### Band gaps of crystals that contain mercury: calculated values

Calculations with GLLB-SC in GPAW were made for 18 crystals that contain mercury, and the band gaps obtained from them are listed below. The atomic positions and cells had been relaxed with LDA before the present calculations were made. Unlike the other columns, the mean atomic mass was not calculated but taken from the chemical formula.

<table>
<tr><th>crystal</th><th>band gap (eV)</th><th>mean atomic mass (u)</th></tr>
<tr><td>Mg3Cd4HgS8 (Pm)</td><td>2.79</td><td>61.23</td></tr>
<tr><td>Zn5Cd2HgS8 (Pm)</td><td>2.55</td><td>63.05</td></tr>
<tr><td>MgHgS2 (R3m)</td><td>1.91</td><td>72.25</td></tr>
<tr><td>Zn5Hg3S8 (Pm)</td><td>1.88</td><td>74.07</td></tr>
<tr><td>Cs2HgF4 (I4/mmm)</td><td>4.32</td><td>77.49</td></tr>
<tr><td>ZnCdHgS3 (Imm2)</td><td>1.75</td><td>79.09</td></tr>
<tr><td>ZnHgS2 (P3m1)</td><td>1.09</td><td>82.52</td></tr>
<tr><td>MgHgSe2 (P3m1)</td><td>1.10</td><td>95.71</td></tr>
<tr><td>MgHgSe2 (R3m)</td><td>1.07</td><td>95.71</td></tr>
<tr><td>Zn5HgTe6 (P3m1)</td><td>1.29</td><td>107.76</td></tr>
<tr><td>Zn5CdHg2Te8 (Pm)</td><td>1.18</td><td>116.33</td></tr>
<tr><td>HgPbS2 (R3m)</td><td>1.59</td><td>117.98</td></tr>
<tr><td>Cd3HgTe3S (R3m)</td><td>0.94</td><td>119.08</td></tr>
<tr><td>Cd6Hg2Te6SeS (R3m)</td><td>0.87</td><td>122.02</td></tr>
<tr><td>Cd3HgTe3Se (R3m)</td><td>0.85</td><td>124.95</td></tr>
<tr><td>Cd5HgTe6 (P3m1)</td><td>1.00</td><td>127.35</td></tr>
<tr><td>HgPbTeSe (P3m1)</td><td>0.43</td><td>153.59</td></tr>
<tr><td>CdHg5Te6 (C2)</td><td>0.76</td><td>156.75</td></tr>
</table>

In most cases, a crystal with a higher mean atomic mass than another had a smaller band gap. This did not hold for HgPbS2 and ZnHgS2. The mean atomic mass of HgPbS2 was higher (117.98 u against 82.52 u), while its band gap was larger (1.59 eV against 1.09 eV). Splitting the table into the 8 crystals that contain tellurium and the rest gave mean values of the band gap of 0.92 eV and 2.00 eV, respectively.